Crystals of space group P2/m that contain cadmium: formation energy, band gap, density and lattice parameter c

The table below gives the calculated formation energy, band gap, density and lattice parameter c of 6 crystals of space group P2/m that contain cadmium, obtained with r2SCAN in GPAW 26.7.0.

```
crystal,formation energy (eV/atom),band gap (eV),density (g/cm³),c (Å)
AlCdS2Cl,-0.954,1.8,3.5,7.79
ScCdS2Cl,-1.380,1.6,3.7,7.99
GaCdS2Cl,-0.715,1.2,4.0,7.80
InCdS2Cl,-0.774,1.1,4.5,7.91
Al5Cd3,0.182,0.0,5.2,10.37
LiGa2Cd,-0.101,0.0,6.1,7.59
```

The values give no clear sign that lattice parameter c and band gap are connected in this set. The largest lattice parameter c belongs to Al5Cd3 (10.37 Å), the smallest lattice parameter c to LiGa2Cd (7.59 Å).